**Results for crystals of space group I4_1md: maximum zone-centre phonon frequency without LO shift and transverse speed of sound**

Listed here are the maximum zone-centre phonon frequency without LO shift and transverse speed of sound of 12 crystals of space group I4_1md, as obtained from PET-OMAD-S calculations run in UPET 0.3.1.

| crystal | max. phonon at Γ, no LO shift (cm⁻¹) | transverse speed of sound (km/s) |
|---|---|---|
| NbP | 373.0 | 3.8 |
| TaN | 545.1 | 3.6 |
| MoP | 409.1 | 3.5 |
| TaP | 394.1 | 3.1 |
| NbAs | 271.5 | 3.0 |
| WP | 430.1 | 2.8 |
| MoAs | 283.7 | 2.8 |
| TaAs | 263.7 | 2.7 |
| WAs | 274.1 | 2.3 |
| SrPdTe | 194.3 | 1.8 |
| BaPdTe | 168.1 | 1.8 |
| CaPdTe | 221.2 | 1.7 |

On the whole, a higher transverse speed of sound goes together with a higher maximum zone-centre phonon frequency without LO shift in this table. One exception is NbP. Its transverse speed of sound is higher than that of WP (3.8 km/s against 2.8 km/s), and still its maximum zone-centre phonon frequency without LO shift, at 373.0 cm⁻¹, is lower than that of WP, at 430.1 cm⁻¹. If we separate the 3 crystals that contain tellurium from the rest, their mean maximum zone-centre phonon frequency without LO shift is 194.5 cm⁻¹, against 360.5 cm⁻¹ for the rest.